### Calculated elastic constant C33 and Debye temperature for crystals that contain platinum

LDA calculations with VASP were performed for 6 crystals that contain platinum, and the resulting elastic constant C33 and Debye temperature are given in the table. Mean atomic masses were obtained from the formulae rather than from the calculations.

```
crystal             C33 (GPa)  mean atomic mass (u)  elastic Debye temperature (K)
Ba2Pt3O8 (R-3m)        143.88                 75.99                         262.33
Ni2PdPtSi2 (P3m1)      149.63                 79.18                         320.85
Ca2Pt3O8 (R-3m)        166.83                 61.03                         341.12
FeNiPt2 (P4/mmm)       341.31                126.17                         369.04
Al5Ni2Cu2Pt (P3m1)     245.46                 57.45                         435.55
FeCoNiPt (P4mm)        321.44                 92.14                         440.18
```

Among the crystals listed, FeNiPt2 exhibits the highest elastic constant C33, at 341.31 GPa, while Ba2Pt3O8 exhibits the lowest, at 143.88 GPa. In most cases, the elastic constant C33 is higher where the Debye temperature is higher. One counterexample is found in Al5Ni2Cu2Pt, whose Debye temperature is higher than that of FeNiPt2 (435.55 K against 369.04 K) while its elastic constant C33 is lower (245.46 GPa against 341.31 GPa).